Crystals of space group Pm and their volume per atom, density and formation energy

In this section we compare 10 crystals of space group Pm. With PBE in the unnamed plane-wave code, we calculate their volume per atom, density and formation energy, which the table lists.

```
crystal       volume per atom (Å³)  density (g/cm³)  formation energy (eV/atom)
Al12Sb2As9P                 24.269            3.628                      -0.430
Ni3IrSi4                    12.886            7.742                      -0.554
NiPt3Si2Ge2                 15.378           11.411                      -0.540
Ga5In3Sb8                   32.440            5.334                      -0.128
NiPtSiGe                    14.684           10.022                      -0.475
BaSrZr2O6                   14.839            5.633                      -3.262
Ta2NbBiO10                  14.872            6.570                      -2.207
Ni6Pt2Si7Ge                 13.225            7.938                      -0.511
AlIn5Sb4AsN                 30.154            5.402                       0.002
Al2In2BiSbP2                28.589            4.910                      -0.087
```

The volume per atom and the formation energy mostly rise together: a larger volume per atom usually comes with a higher formation energy. The trend breaks for Ta2NbBiO10 and Ni6Pt2Si7Ge. Although the volume per atom of Ta2NbBiO10 is larger (14.872 Å³, compared with 13.225 Å³ for Ni6Pt2Si7Ge), the formation energy of Ta2NbBiO10 is lower (-2.207 eV/atom, compared with -0.511 eV/atom). NiPt3Si2Ge2 and NiPtSiGe also break the trend. The volume per atom of NiPt3Si2Ge2 is larger (15.378 Å³ versus 14.684 Å³), yet NiPt3Si2Ge2 has a lower formation energy, -0.540 eV/atom against -0.475 eV/atom.